The table below lists the volume per atom, formation energy and Young's modulus of 17 crystals that contain selenium, as they were calculated with PET-OMat-S in UPET.

```
crystal       structure  volume per atom (Å³)  formation energy (eV/atom)  Young's modulus (GPa)
Ta4SeS3N4          I4mm                  13.2                       −0.84                  216.6
Nb2Mo2Se3S3          Pm                  18.8                       −0.76                  108.8
Mg4TeSeS2          Imma                  20.8                       −1.16                   98.3
Mo6PbSe4S4          P-1                  20.6                       −0.62                   69.9
Ge2SnTe2Se        P-3m1                  27.3                       −0.17                   66.5
SnPb5Se3S3         C2/m                  28.2                       −0.53                   62.6
MgPbTeSe            R3m                  28.1                       −0.72                   58.5
MgZn3Te2SeS          Pm                  26.5                       −0.70                   56.4
Zn2Cd3SeS4          R3m                  24.4                       −0.66                   55.8
Zn5Hg3Se8          P3m1                  26.2                       −0.49                   54.4
Cd2SnTe2Se        P-3m1                  28.3                       −0.34                   53.9
ZnHg3Se3S           R3m                  27.9                       −0.30                   44.9
Cd2Hg2SeS3         Amm2                  27.5                       −0.38                   43.8
Ag2Bi2SeS3         R-3m                  23.3                       −0.23                   40.2
Hg4Se3S            P3m1                  29.9                       −0.17                   39.8
Ag2HgSnSe2S2       Amm2                  27.2                       −0.24                   39.5
Hg7Te5Se2           R3m                  35.2                       −0.16                   37.4
```

Of all the crystals listed, Ta4SeS3N4 had the highest Young's modulus and Hg7Te5Se2 the lowest. As a tendency, the Young's modulus decreased across the table as the formation energy increased. This did not hold for Ge2SnTe2Se and Cd2Hg2SeS3. The formation energy of Ge2SnTe2Se was higher (−0.17 eV/atom against −0.38 eV/atom), while its Young's modulus was higher (66.5 GPa against 43.8 GPa). The comparison of Mo6PbSe4S4 with MgPbTeSe gave one more exception. In spite of the higher formation energy of Mo6PbSe4S4, −0.62 eV/atom compared with −0.72 eV/atom, its Young's modulus of 69.9 GPa was higher than the 58.5 GPa of MgPbTeSe.